For 8 crystals of four elements, elastic constant C13 and shear modulus were calculated with SevenNet-0, using SevenNet 0.13.0.

| crystal | structure | C13 (GPa) | shear modulus (GPa) |
|---|---|---|---|
| ZrTi2Pb3O9 | P4mm | 54 | 32.0 |
| Zr2SnPbO6 | R3m | 60 | 40.7 |
| CaSc2CO2 | I4/mmm | 84 | 41.3 |
| Al4CoNi2Ru | R-3m | 126 | 45.9 |
| Al2CoCuRu2 | P4/mmm | 204 | 53.9 |
| YAl2InN4 | P-42m | 120 | 57.0 |
| CoPdW8Si2 | P422 | 203 | 59.9 |
| Sr3Hf2TaO9 | P-3m1 | 122 | 72.6 |

Where the elastic constant C13 is higher, the shear modulus is usually higher too. Compare Al2CoCuRu2 and Sr3Hf2TaO9: the elastic constant C13 is higher for Al2CoCuRu2 (204 GPa, against 122 GPa), but the shear modulus is lower (53.9 GPa, against 72.6 GPa). Averaged over the 3 crystals that contain cobalt, the elastic constant C13 is 178 GPa. The remaining crystals average 88 GPa.